Below are calculated values of the band gap and volume per atom for 10 crystals that contain magnesium. The method is rev-vdW-DF2, and the program is Quantum ESPRESSO. The mean atomic mass in the table was not calculated. It is taken from the formula.

| crystal | band gap (eV) | mean atomic mass (u) | volume per atom (Å³) |
|---|---|---|---|
| Mg2H2O3 (P-3m1) | 3.9 | 14.1 | 8.595 |
| MgC2 (rutile) | 2.5 | 16.1 | 12.756 |
| MgSi2GeO6 (R3) | 3.0 | 24.9 | 11.734 |
| MgSi2 (rutile) | 0.0 | 26.8 | 24.187 |
| Li2MgIn (Heusler) | 0.0 | 38.3 | 18.676 |
| MgGe2SnO5 (P3m1) | 0.0 | 40.9 | 14.976 |
| MgSnS2 (P-6m2) | 0.0 | 51.8 | 29.457 |
| MgSn3O4 (Amm2) | 1.0 | 55.6 | 17.905 |
| MgPbO2 (P4/nmm) | 1.8 | 65.9 | 18.280 |
| MgGe2SnSe5 (P3m1) | 0.0 | 75.9 | 23.709 |

The table shows an inverse link. A larger band gap mostly comes with a smaller volume per atom. The tendency fails for MgPbO2 and MgGe2SnO5. Of the two, MgPbO2 has the larger band gap, with 1.8 eV against 0.0 eV. But the volume per atom of MgPbO2 is larger: 18.280 Å³ against 14.976 Å³. The volume per atom is largest for MgSnS2, with 29.457 Å³. It is smallest for Mg2H2O3, with 8.595 Å³. The volume per atom averages 14.298 Å³ over the 5 crystals that contain oxygen. Over the rest it averages 21.757 Å³.